What follows is a table of 11 point defects in crystals that contain oxygen with their maximum gap near the Fermi level and maximum atomic spin moment, each value calculated with PBE+rVV10L in VASP. I should add that the structures used here had already been relaxed with PBE.

| crystal | crystal structure | defect | max. gap near the Fermi level (eV) | max. spin moment of an atom (μB) |
|---|---|---|---|---|
| Zr2SiGeO8 | Cmm2 | Zr vacancy (site 2 of 2), cell of 23 atoms | 2.20 | 0.47 |
| SiO2 | rutile | P-doped, +1% biaxial strain in the (001) plane, cell of 24 atoms | 1.33 | 0.40 |
| YTaO4 | P2/c | Cl-doped, cell of 24 atoms | 3.44 | 0.45 |
| HfSiO4 | Cmmm | Si vacancy, cell of 23 atoms | 2.56 | 0.47 |
| Na2LiRh3O6 | C2/m | P-doped, cell of 36 atoms | 0.72 | 0.15 |
| HfO2 | P4_2/mnm | N-doped, cell of 24 atoms | 2.67 | 0.50 |
| NaAlO2 | R-3m | Na vacancy, +1.2% biaxial strain in the (0001) plane, cell of 27 atoms | 4.46 | 0.09 |
| LiTa2AgO6 | R3 | Ta vacancy (site 2 of 2), cell of 39 atoms | 2.14 | 0.32 |
| Al2GaInO6 | R3 | Cd-doped, cell of 40 atoms | 2.31 | 0.12 |
| Zn2GeSnO6 | R3 | Sn vacancy, cell of 39 atoms | 1.34 | 0.33 |
| Zr2HfTiO8 | Pm | Zr vacancy (site 1 of 2), cell of 23 atoms | 2.13 | 0.78 |

Of all the crystals in the table, the Na vacancy in NaAlO2 has the largest maximum gap near the Fermi level, at 4.46 eV, while P-doped Na2LiRh3O6 has the smallest, at 0.72 eV. In this set of crystals, knowing the maximum gap near the Fermi level tells you little about the maximum atomic spin moment.